**Calculated defect formation energy and outward shift of the neighbours for point defects in crystals that contain lithium**

Below are defect formation energy and outward shift of the neighbours of 9 point defects in crystals that contain lithium. All values were calculated in MACE 0.3.16 with MACE-MPA-0.

```
crystal     crystal structure                                                                        defect  defect formation energy (eV)  mean outward shift of neighbours (Å)
LiCuO                    Cmme                                           Li-on-Cu antisite, cell of 24 atoms                        -1.514                                  0.00
Li6LaYBi4                P2/m                              Y-on-Li antisite (site 3 of 4), cell of 24 atoms                         0.150                                  0.06
Li2MgPb               Heusler                                                  Li vacancy, cell of 31 atoms                         0.712                                 -0.16
Li7Pb2                   Cmmm                  Li-on-Pb antisite (next to 13 Li and 1 Pb), cell of 36 atoms                         1.510                                  0.05
Li2ZrN2                 P-3m1                                                  Li vacancy, cell of 44 atoms                         1.543                                 -0.08
LiInO                  P4/mmm  In-on-Li antisite, −1.5% biaxial strain in the (001) plane, cell of 24 atoms                         1.661                                  0.06
LiCdPtSn                F-43m                                           Sn-on-Pt antisite, cell of 32 atoms                         2.345                                  0.14
Li3Al2GaO6               C2/m                                           Ga-on-Al antisite, cell of 48 atoms                         3.044                                  0.06
KLiTi4O8                F-43m                                     O vacancy (4-fold site), cell of 27 atoms                         5.371                                  0.37
```

In most cases a crystal with a larger outward shift of the neighbours also has a higher defect formation energy. The Y-on-Li antisite in Li6LaYBi4 is an exception: its outward shift of the neighbours is larger than that of the Li vacancy in Li2ZrN2 (0.06 Å against -0.08 Å), yet its defect formation energy is lower (0.150 eV against 1.543 eV). The outward shift of the neighbours ranges from -0.16 Å for the Li vacancy in Li2MgPb to 0.37 Å for the O vacancy in KLiTi4O8.

Only neutral defects are considered, and atoms are exchanged with the pure elements.